### Density of states near the Fermi level, maximum shift of a host atom and outward shift of the neighbours for a set of point defects in crystals that contain magnesium

Here are 9 point defects in crystals that contain magnesium with their density of states near the Fermi level, maximum shift of a host atom and outward shift of the neighbours. None of these numbers were measured. They come from r2SCAN calculations run in VASP 6.6.1.

```
crystal   crystal structure                                                       defect  DOS within 0.4 eV of the Fermi level (states/eV per atom)  max. shift of a host atom (Å)  mean outward shift of neighbours (Å)
Mg4Pd3                  R-3         Mg vacancy (next to 2 Mg and 6 Pd), cell of 27 atoms                                                       0.38                            2.5                                -0.310
Mg5Au                   R32  Au-on-Mg antisite (next to 3 Au and 9 Mg), cell of 24 atoms                                                       0.32                            0.3                                -0.038
MgHf2IN3             P4/mmm                    N vacancy (6-fold site), cell of 27 atoms                                                       0.22                            0.2                                 0.085
LiMg2Pt             Heusler                                 Pt vacancy, cell of 31 atoms                                                       0.34                            0.1                                 0.048
LaMgNi4               F-43m                          Mg-on-Ni antisite, cell of 24 atoms                                                       0.70                            0.1                                 0.053
MgCuSb         half-Heusler                                 Mg vacancy, cell of 23 atoms                                                       0.21                            0.1                                -0.061
MgCu4Sn               F-43m                                 Cu vacancy, cell of 23 atoms                                                       0.28                            0.0                                -0.034
MgHf3N4               Pm-3m                   N vacancy (next to 6 Hf), cell of 31 atoms                                                       0.18                            0.0                                 0.043
Mg                      hcp                                 Mg vacancy, cell of 35 atoms                                                       0.37                            0.0                                -0.017
```

The outward shift of the neighbours and the maximum shift of a host atom show no clear link in this table.